### Films that contain gallium: mean nearest-neighbour distance, electron affinity and ionisation energy

Ran 7 films that contain gallium in the unnamed plane-wave code with PBE. The table lists the resulting mean nearest-neighbour distance, electron affinity and ionisation energy.

\begin{tabular}{lrrrrr}
\hline
crystal & crystal structure & film & mean nearest-neighbour distance (Å) & electron affinity (eV) & ionisation energy (eV) \\
\hline
ScAlGaN3(010) & C2/c & 4.6 Å & 2.063 & 3.2 & 4.1 \\
Ga3SbAs2(11-20) & P3m1 & 10.4 Å & 2.509 & 4.1 & 4.7 \\
AlGaPN(11-20) & R3m & 3.5 Å & 1.904 & 4.1 & 4.8 \\
GaCuS2(100) & Pmn2\_1 & 5.7 Å & 2.241 & 4.3 & 5.3 \\
GaInAsP(010) & Cm & 6.2 Å & 2.461 & 4.3 & 5.3 \\
GaAlP2(11-20) & P3m1 & 9.7 Å & 2.352 & 4.0 & 5.6 \\
Al4GaP5(100) & Imm2 & 7.8 Å & 2.348 & 4.3 & 5.7 \\
\hline
\end{tabular}

Mean nearest-neighbour distance runs from 1.904 Å for AlGaPN(11-20) up to 2.509 Å for Ga3SbAs2(11-20). Sorting by mean nearest-neighbour distance says little about electron affinity here.